### A table of effective hole mass, mean nearest-neighbour distance and effective electron mass for crystals that contain sulfur

The table below lists 14 crystals that contain sulfur with their effective hole mass, mean nearest-neighbour distance and effective electron mass, all of them calculated with r2SCAN in GPAW.

```
crystal              hole mass (mₑ)  mean nearest-neighbour distance (Å)  electron mass (mₑ)
Tl2SnAs2S6 (P-3)              1.859                               2.4599               0.406
Na2SrSiS4 (I-42m)             1.245                               2.3967               0.512
BaTiS3 (P3m1)                 0.956                               2.5919               1.017
Li2ScBiS4 (C2/m)              0.674                               2.6437               0.979
Li2ScSbS4 (C2/m)              0.587                               2.6373               0.890
SrS (rock salt)               0.570                               3.0225               0.422
CaS (rock salt)               0.531                               2.8527               0.428
Zr2Hf2SeS7 (Cm)               0.507                               2.5621               0.330
Zn3SeS2 (P3m1)                0.429                               2.3494               0.174
Zn2CdS3 (I-4m2)               0.399                               2.3706               0.182
Cd2SeS (R3m)                  0.285                               2.5700               0.120
ZnHgS2 (R3m)                  0.274                               2.3852               0.107
Ga2AgAsSeS (C222_1)           0.219                               2.4062               0.094
GaAuS2 (I-42d)                0.189                               2.3588               0.075
```

Looking across the table, a larger mean nearest-neighbour distance tends to come with a larger effective electron mass. The tendency does not hold for every pair. SrS has the larger mean nearest-neighbour distance (3.0225 Å against 2.5919 Å for BaTiS3), yet its effective electron mass of 0.422 mₑ is smaller than that of BaTiS3, at 1.017 mₑ.